### Crystals of space group I422 that contain copper and their calculated minimum optical phonon frequency, lattice parameter a and Young's modulus

Calculations with MACE-MPA-0 in MACE provide the minimum optical phonon frequency, lattice parameter a and Young's modulus of the 9 crystals of space group I422 that contain copper compiled below.

| crystal | min. optical phonon at Γ (cm⁻¹) | a (Å) | Young's modulus (GPa) |
|---|---|---|---|
| Al4CuRu | 143.4 | 5.965 | 129.8 |
| Al4CuIr | 133.0 | 5.999 | 148.5 |
| Al4CuAg | 96.0 | 6.223 | 70.1 |
| In4NiCu | 72.6 | 6.545 | 64.0 |
| Zr4CoCu | 70.5 | 6.545 | 62.8 |
| In4CuPd | 63.7 | 6.676 | 57.5 |
| LiIn4Cu | 51.2 | 6.707 | 29.2 |
| In4CuAg | 50.5 | 6.885 | 33.4 |
| In4CuAu | 43.2 | 6.915 | 36.4 |

The lattice parameter a of In4CuAu, 6.915 Å, is the largest lattice parameter a in the set. At the other end lies Al4CuRu, with 5.965 Å. In most cases, the minimum optical phonon frequency is lower where the lattice parameter a is larger. The 3 crystals that contain aluminium have a mean lattice parameter a of 6.062 Å, the others one of 6.712 Å.